Comparing surface energy and mean nearest-neighbour distance in films that contain copper

The table below lists the surface energy and mean nearest-neighbour distance of 13 films that contain copper. All values were calculated with SevenNet-0 in SevenNet.

```
crystal	crystal structure	film	surface energy (J/m²)	mean nearest-neighbour distance (Å)
NiCu(11-20)	WC type	3.7 Å	1.91	2.38
CuRh(11-20)	WC type	8.0 Å	1.82	2.53
Zr2Cu(001)	I4/mmm	11.0 Å	1.80	2.84
CoCu(10-10)	NiAs type	6.5 Å	1.69	2.45
AlNiCu2(110)	F-43m	4.0 Å	1.45	2.46
AlCu4(10-11)	R-3m	4.5 Å	1.35	2.47
AlCu(100)	C2/m	4.0 Å	1.11	2.43
Cu3Au(111)	Cu3Au type	8.6 Å	1.05	2.62
Al3Cu(11-20)	R-3m	8.5 Å	0.79	2.55
Cu2AgAuSn2(100)	I4mm	6.3 Å	0.63	2.69
SrCu2As2(100)	I4/mmm	8.3 Å	0.56	2.56
CuAuSn2(10-10)	P-3m1	11.2 Å	0.39	2.69
GaCuSeS(010)	Cc	7.7 Å	0.36	2.29
```

The surface energy spans a range from 0.36 J/m² for GaCuSeS(010) up to 1.91 J/m² for NiCu(11-20). These are the lowest and highest values in the table. In this table, the surface energy and the mean nearest-neighbour distance do not seem to be related in any clear way.